I ran LDA calculations in GPAW 26.7.0 for 6 crystals that contain phosphorus, and the table gives the densities of states near the Fermi level that came out of them. Before these calculations, I relaxed the crystal structures with PBE. I did not calculate the mean atomic mass. It comes directly from the chemical formula.

| crystal | mean atomic mass (u) | DOS within 0.2 eV of the Fermi level (states/eV per atom) |
|---|---|---|
| MgNiPCl (I-4m2) | 37 | 0.7 |
| Ti2P4Se (P-6m2) | 43 | 0.6 |
| CaFe2AsP (I4mm) | 52 | 0.5 |
| Na2Ta2P3Cl3 (Amm2) | 61 | 0.4 |
| InP (rock salt) | 73 | 0.6 |
| GaInSbP (Pm) | 84 | 0.1 |

Of all the crystals here, MgNiPCl has the highest density of states near the Fermi level (0.7 states/eV per atom), while GaInSbP has the lowest (0.1 states/eV per atom). As a tendency, the density of states near the Fermi level falls as the mean atomic mass rises in this table. InP and CaFe2AsP go against this: with 73 u against 52 u, InP has the higher mean atomic mass, while its density of states near the Fermi level (0.6 states/eV per atom) is higher than that of CaFe2AsP (0.5 states/eV per atom).